Listed here are 6 elemental crystals with their elastic constant C12, mean nearest-neighbour distance and longitudinal speed of sound. All values were calculated with TPSS in VASP.

```
crystal  structure  C12 (GPa)  mean nearest-neighbour distance (Å)  longitudinal speed of sound (km/s)
Ir             fcc      244.7                               2.7272                               5.538
W              bcc      211.5                               2.7488                               5.307
Pd             fcc      173.6                               2.7611                               4.690
Pt             fcc      242.5                               2.7894                               4.086
Al             fcc       67.8                               2.8363                               6.920
Ta             bcc      168.3                               2.8540                               4.320
```

Crystals with a higher elastic constant C12 mostly have a smaller mean nearest-neighbour distance. Compared with W, Pt has the higher elastic constant C12 (242.5 GPa against 211.5 GPa), but its mean nearest-neighbour distance, 2.7894 Å, is larger than the 2.7488 Å of W. At 244.7 GPa, the elastic constant C12 of Ir is the highest in the table, while Al has the lowest, 67.8 GPa.